This table holds maximum atomic spin moment, density and volume per atom for 12 crystals that contain nickel. The calculations used PBEsol as implemented in the unnamed plane-wave code. Unlike the other columns, the mean atomic mass follows directly from the formula.

```
crystal,structure,max. spin moment of an atom (μB),density (g/cm³),volume per atom (Å³),mean atomic mass (u)
Co5Ni3Ge4,Pmm2,0.3,9.392,11.22,63
Ni2ReSn,Heusler,0.7,12.874,13.62,106
MnNiSb,half-Heusler,3.5,7.942,16.40,78
Fe4Ni,C2/m,2.4,8.563,10.94,56
Al3CoNiRh,P4mm,0.4,6.905,12.08,50
Na4AlGaNi2F14,C2/m,1.6,3.592,12.02,26
MnNi2Ge,Heusler,3.2,8.711,11.67,61
NaNiO2,R-3m,0.7,4.859,9.71,28
Cr2NiO4,spinel,2.2,5.439,9.89,32
Ni6PtRu,Pmm2,0.8,11.761,11.44,81
NiCu3Pt,R3m,0.4,12.171,12.13,89
MnFe2Ni6Pd3,Pmm2,3.4,9.748,11.90,70
```

In density, Na4AlGaNi2F14 sits at the bottom with 3.592 g/cm³. Ni2ReSn sits at the top with 12.874 g/cm³. The density and the mean atomic mass mostly go together: a higher density usually means a higher mean atomic mass. Co5Ni3Ge4 and MnNiSb break the trend. With 9.392 g/cm³, the density of Co5Ni3Ge4 is higher than the 7.942 g/cm³ of MnNiSb. The mean atomic mass of Co5Ni3Ge4 is lower, though: 63 u against 78 u. Why is MnNiSb less dense than Co5Ni3Ge4 when its atoms are heavier? Its atoms take up more room: 16.40 Å³ per atom against 11.22 Å³. Density is mean atomic mass over volume per atom.

Whether every crystal here can be made is not clear from these calculations. Some are hypothetical.